# Gap between filled and empty levels and maximum atomic spin moment across hydrogen vacancies

Below are the gap between filled and empty levels and maximum atomic spin moment of 7 hydrogen vacancies. None of these numbers are measured. They come from HSE06@PBE calculations done in GPAW 26.7.0. Before these calculations, the structures had been relaxed with a different method, PBE.

| crystal | crystal structure | defect | gap between filled and empty levels (eV) | max. spin moment of an atom (μB) |
|---|---|---|---|---|
| CsHF2 | I4/mcm | H vacancy, cell of 31 atoms | 4.201 | 0.4 |
| LiHO | – | H vacancy, sheet, cell of 23 atoms | 3.491 | 0.5 |
| CaCdH4O4 | – | H vacancy (site 2 of 2), sheet, cell of 19 atoms | 2.305 | 0.4 |
| Y2P3H6F3 | P321 | H vacancy, cell of 41 atoms | 1.839 | 0.3 |
| ZnH2O2 | – | H vacancy, sheet, cell of 34 atoms | 1.814 | 0.4 |
| AlH3 | Fd-3m | H vacancy, cell of 63 atoms | 1.248 | 0.1 |
| CsLiH4SO5 | Cm | H vacancy (site 2 of 3), cell of 23 atoms | 1.089 | 0.2 |

The maximum atomic spin moment and the gap between filled and empty levels broadly move together here. A larger maximum atomic spin moment usually means a larger gap between filled and empty levels, though not in every case. The trend does not hold everywhere. The H vacancy in LiHO has a larger maximum atomic spin moment than the H vacancy in CsHF2 (0.5 μB vs. 0.4 μB), and still its gap between filled and empty levels (3.491 eV) is smaller than that of the H vacancy in CsHF2 (4.201 eV). At the top end of the gap between filled and empty levels column sits the H vacancy in CsHF2 with 4.201 eV. At the bottom end sits the H vacancy in CsLiH4SO5 with 1.089 eV.